**The Poisson's ratio and lattice parameter b of crystals of space group P2/m that contain nitrogen from calculation**

Below are the Poisson's ratio and lattice parameter b of 10 crystals of space group P2/m that contain nitrogen. They were calculated, not measured. The method was PET-OMat-S, and the program was UPET.

```
crystal,Poisson's ratio,b (Å)
Ca3Mg3N4,0.27,3.78
Mg3Zn3N4,0.32,3.43
Zr6HfRuN8,0.27,3.25
ZrHf5N6,0.27,3.21
Zr2Hf3TiN6,0.27,3.20
Hf5TaN6,0.30,3.19
HfNb2N3,0.34,3.17
HfTiNb2N4,0.32,3.13
TiNbN2,0.31,3.06
NbMo3N4,0.24,2.87
```

No crystal in the table exceeds the Poisson's ratio of HfNb2N3, which is 0.34. None falls below that of NbMo3N4, which is 0.24. The lattice parameters b and the Poisson's ratios of these crystals appear unrelated. Compare Zr2Hf3TiN6 with HfNb2N3. Their lattice parameters b nearly match, 3.20 Å against 3.17 Å. Their Poisson's ratios, 0.27 and 0.34, are clearly apart. The 3 crystals that contain zirconium have a mean Poisson's ratio of 0.27. The others have a mean of 0.30.